Calculated values of density of states near the Fermi level and work function across films with (0001) faces

For 17 films with (0001) faces, we calculated the density of states near the Fermi level and work function with PBE, using CP2K 2026.2, and the results are collected in the table below. Before these calculations, the structures had been relaxed with PBEsol.

| crystal | crystal structure | film | DOS within 0.2 eV of the Fermi level (states/eV per atom) | work function (eV) |
|---|---|---|---|---|
| Zn(0001) | hcp | 11.6 Å | 0.187 | 4.17 |
| CdAg3(0001) | P6_3/mmc | 4.8 Å | 0.342 | 4.40 |
| Ga3Pt2(0001) | P-3m1 | 5.2 Å | 0.397 | 4.47 |
| TaSi2(0001) | P6_422 | 4.4 Å | 0.580 | 4.52 |
| ZrTaSi4(0001) | – | 9 Å, Zr at the surface | 0.586 | 3.51 |
| WPb2(0001) | P6_222 | 10.1 Å | 0.774 | 4.20 |
| HfSn2(0001) | P6_222 | 7.6 Å | 0.811 | 4.12 |
| Ru(0001) | – | 13 Å, Ru at the surface | 0.970 | 5.13 |
| Mn3Sn(0001) | P6_3/mmc | 6.4 Å | 1.113 | 4.04 |
| Sc2Zr3(0001) | – | 13 Å, Sc at the surface | 1.223 | 3.89 |
| Zr(0001) | – | 13 Å, Zr at the surface | 1.234 | 4.41 |
| TaCo3(0001) | R-3m | 16.4 Å | 1.235 | 4.78 |
| Ti(0001) | – | 9 Å, Ti at the surface | 1.667 | 4.51 |
| TiTa(0001) | – | 9 Å, Ta at the surface | 1.740 | 5.21 |
| Ti3Pb(0001) | P6_3/mmc | 4.7 Å | 1.959 | 4.20 |
| Lu3Hf2(0001) | – | 13 Å, Hf at the surface | 2.054 | 4.17 |
| Lu3Y2(0001) | – | 13 Å, Y at the surface | 2.160 | 3.42 |

Within this table, the density of states near the Fermi level and the work function show no clear relation to each other. Of all the entries, Lu3Y2(0001) reaches the highest density of states near the Fermi level, 2.160 states/eV per atom, whereas Zn(0001) shows the lowest, 0.187 states/eV per atom.